### Crystals of space group R-3m compared by density, maximum zone-centre phonon frequency without LO shift, minimum optical phonon frequency and mean nearest-neighbour distance

We calculate the density, maximum zone-centre phonon frequency without LO shift, minimum optical phonon frequency and mean nearest-neighbour distance of 6 crystals of space group R-3m. We use PET-MAD-S 1.6+D3(BJ) and run the calculations in UPET. The table below shows the results.

```json
[
  {"crystal": "K4CdAs2", "density (g/cm³)": 2.7, "max. phonon at Γ, no LO shift (cm⁻¹)": 262, "min. optical phonon at Γ (cm⁻¹)": 35.53, "mean nearest-neighbour distance (Å)": 2.973},
  {"crystal": "K4HgAs2", "density (g/cm³)": 3.2, "max. phonon at Γ, no LO shift (cm⁻¹)": 236, "min. optical phonon at Γ (cm⁻¹)": 33.91, "mean nearest-neighbour distance (Å)": 2.971},
  {"crystal": "K4ZnAs2", "density (g/cm³)": 2.5, "max. phonon at Γ, no LO shift (cm⁻¹)": 339, "min. optical phonon at Γ (cm⁻¹)": 40.95, "mean nearest-neighbour distance (Å)": 2.885},
  {"crystal": "K4BeAs2", "density (g/cm³)": 2.3, "max. phonon at Γ, no LO shift (cm⁻¹)": 809, "min. optical phonon at Γ (cm⁻¹)": 41.35, "mean nearest-neighbour distance (Å)": 2.788},
  {"crystal": "Bi2S3", "density (g/cm³)": 6.6, "max. phonon at Γ, no LO shift (cm⁻¹)": 273, "min. optical phonon at Γ (cm⁻¹)": 41.88, "mean nearest-neighbour distance (Å)": 2.773},
  {"crystal": "CdPtCl6", "density (g/cm³)": 3.6, "max. phonon at Γ, no LO shift (cm⁻¹)": 342, "min. optical phonon at Γ (cm⁻¹)": -44.80, "mean nearest-neighbour distance (Å)": 2.375}
]
```

The table shows a trend. The mean nearest-neighbour distance is usually smaller in crystals whose maximum zone-centre phonon frequency without LO shift is higher. K4HgAs2 has a maximum zone-centre phonon frequency without LO shift of 236 cm⁻¹ and a mean nearest-neighbour distance of 2.971 Å. K4CdAs2 has a higher maximum zone-centre phonon frequency without LO shift, 262 cm⁻¹. Its mean nearest-neighbour distance, 2.973 Å, is nonetheless larger. This pair goes against the trend. The mean nearest-neighbour distance ranges from 2.375 Å for CdPtCl6 to 2.973 Å for K4CdAs2. Replace one element by the next one down its group: K4ZnAs2 2.885 Å, K4CdAs2 2.973 Å, K4HgAs2 2.971 Å. The mean nearest-neighbour distance follows no single direction. In this table, a negative frequency marks an imaginary phonon mode. Such a mode means the structure is not stable in this form.